I calculated the effective hole mass and band gap of 7 crystals of space group I4_1/amd with LAK, using VASP, and the values are collected below. The calculations start from structures previously relaxed with PBE.

| crystal | hole mass (mₑ) | band gap (eV) |
|---|---|---|
| YScN2 | 0.4 | 0.678 |
| LuAlN2 | 0.4 | 2.095 |
| YAlN2 | 0.5 | 1.841 |
| YGaN2 | 0.6 | 2.311 |
| YInN2 | 0.7 | 1.817 |
| HfSiO4 | 2.5 | 5.989 |
| GdVO4 | 5.6 | 3.349 |

In general, where the effective hole mass is larger, the band gap tends to be larger too. One exception is YInN2: its effective hole mass is larger than that of LuAlN2 (0.7 mₑ against 0.4 mₑ), yet its band gap is smaller (1.817 eV against 2.095 eV).